### Computed values of mean nearest-neighbour distance, effective electron mass and band gap for crystals that contain bromine

The following values of mean nearest-neighbour distance, effective electron mass and band gap were obtained from SCAN calculations in GPAW 26.7.0 for 14 crystals that contain bromine.

```json
[
  {"crystal": "CsGeBr3", "structure": "cubic perovskite", "mean nearest-neighbour distance (Å)": 3.00, "electron mass (mₑ)": 0.12, "band gap (eV)": 0.7},
  {"crystal": "CsSnBr3", "structure": "cubic perovskite", "mean nearest-neighbour distance (Å)": 3.16, "electron mass (mₑ)": 0.13, "band gap (eV)": 0.7},
  {"crystal": "KSr2AsBr2", "structure": "P-6m2", "mean nearest-neighbour distance (Å)": 3.19, "electron mass (mₑ)": 0.28, "band gap (eV)": 0.9},
  {"crystal": "CsCdBr3", "structure": "cubic perovskite", "mean nearest-neighbour distance (Å)": 2.99, "electron mass (mₑ)": 0.19, "band gap (eV)": 1.3},
  {"crystal": "Cs2AgBiBr6", "structure": "Fm-3m", "mean nearest-neighbour distance (Å)": 3.04, "electron mass (mₑ)": 0.29, "band gap (eV)": 1.4},
  {"crystal": "KPbBr3", "structure": "cubic perovskite", "mean nearest-neighbour distance (Å)": 3.19, "electron mass (mₑ)": 0.21, "band gap (eV)": 1.8},
  {"crystal": "CsPbBr3", "structure": "cubic perovskite", "mean nearest-neighbour distance (Å)": 3.20, "electron mass (mₑ)": 0.21, "band gap (eV)": 1.9},
  {"crystal": "Cs2LiBiBr6", "structure": "Fm-3m", "mean nearest-neighbour distance (Å)": 2.99, "electron mass (mₑ)": 0.51, "band gap (eV)": 3.1},
  {"crystal": "Cs2NaBiBr6", "structure": "Fm-3m", "mean nearest-neighbour distance (Å)": 3.08, "electron mass (mₑ)": 0.45, "band gap (eV)": 3.3},
  {"crystal": "CsRbCaZnBr6", "structure": "F-43m", "mean nearest-neighbour distance (Å)": 2.89, "electron mass (mₑ)": 0.35, "band gap (eV)": 3.3},
  {"crystal": "CsTlBr2", "structure": "P-3m1", "mean nearest-neighbour distance (Å)": 3.43, "electron mass (mₑ)": 0.42, "band gap (eV)": 3.4},
  {"crystal": "NaBr", "structure": "rock salt", "mean nearest-neighbour distance (Å)": 2.96, "electron mass (mₑ)": 0.33, "band gap (eV)": 5.0},
  {"crystal": "KBr", "structure": "rock salt", "mean nearest-neighbour distance (Å)": 3.28, "electron mass (mₑ)": 0.39, "band gap (eV)": 5.1},
  {"crystal": "CsBr", "structure": "CsCl type", "mean nearest-neighbour distance (Å)": 3.73, "electron mass (mₑ)": 0.32, "band gap (eV)": 5.2}
]
```

The largest effective electron mass in the table belongs to Cs2LiBiBr6, at 0.51 mₑ, and the smallest to CsGeBr3, at 0.12 mₑ. The band gap broadly follows the effective electron mass: where the effective electron mass is larger, the band gap is mostly larger too. An exception is found in Cs2LiBiBr6 and CsBr: although the effective electron mass of Cs2LiBiBr6 is larger (0.51 mₑ against 0.32 mₑ), its band gap is smaller than that of CsBr (3.1 eV against 5.2 eV). For CsGeBr3 0.12 mₑ, CsSnBr3 0.13 mₑ, CsPbBr3 0.21 mₑ, where one element is replaced by the next one down its group, the effective electron mass increases at each step.